**Table of Young's modulus and mean nearest-neighbour distance, crystals of space group Pm**

The table holds calculated Young's modulus and mean nearest-neighbour distance of 12 crystals of space group Pm. Method: PET-OMat-S. Program: UPET 0.3.1. Unlike the other values, the mean atomic mass is fixed by the formula.

<table>
<tr><th>crystal</th><th>mean atomic mass (u)</th><th>Young's modulus (GPa)</th><th>mean nearest-neighbour distance (Å)</th></tr>
<tr><td>Sn6Pb2Te2Se5S</td><td>113.0</td><td>26.2</td><td>2.80</td></tr>
<tr><td>AlInAg2Se4</td><td>84.2</td><td>35.6</td><td>2.49</td></tr>
<tr><td>Mg2Hg2TeSe2S</td><td>95.9</td><td>38.5</td><td>2.61</td></tr>
<tr><td>GaIn3Sb3N</td><td>99.2</td><td>46.5</td><td>2.45</td></tr>
<tr><td>Hg3Pt3Sn2</td><td>178.1</td><td>46.5</td><td>2.76</td></tr>
<tr><td>Mg2Zn2Te2SeS</td><td>68.2</td><td>48.9</td><td>2.53</td></tr>
<tr><td>Zn3Cd3Te2Se2S2</td><td>84.2</td><td>52.9</td><td>2.51</td></tr>
<tr><td>Co2Ag2Si3Ge</td><td>61.3</td><td>106.7</td><td>2.38</td></tr>
<tr><td>Al4AsP3</td><td>34.5</td><td>112.9</td><td>2.39</td></tr>
<tr><td>ZrNi2PdSi4</td><td>53.4</td><td>136.6</td><td>2.38</td></tr>
<tr><td>Al3BP2N2</td><td>22.7</td><td>191.5</td><td>1.87</td></tr>
<tr><td>TaSiC2</td><td>58.3</td><td>192.6</td><td>1.95</td></tr>
</table>

Crystals with a higher Young's modulus mostly have a smaller mean nearest-neighbour distance. Hg3Pt3Sn2 does not follow this. Its Young's modulus is higher than that of AlInAg2Se4, 46.5 GPa against 35.6 GPa. Yet its mean nearest-neighbour distance is larger: 2.76 Å against 2.49 Å. Zn3Cd3Te2Se2S2 and GaIn3Sb3N form a further exception. Zn3Cd3Te2Se2S2 has the higher Young's modulus (52.9 GPa, with 46.5 GPa for GaIn3Sb3N). Its mean nearest-neighbour distance is nevertheless larger (2.51 Å, with 2.45 Å for GaIn3Sb3N). Of the crystals in the table, 3 contain silicon. Mean Young's modulus of this group: 145.3 GPa. Mean Young's modulus of the others: 66.6 GPa. The Young's modulus is highest for TaSiC2 (192.6 GPa) and lowest for Sn6Pb2Te2Se5S (26.2 GPa).

Limitation: the calculations do not establish that each crystal can be made. Some are purely hypothetical.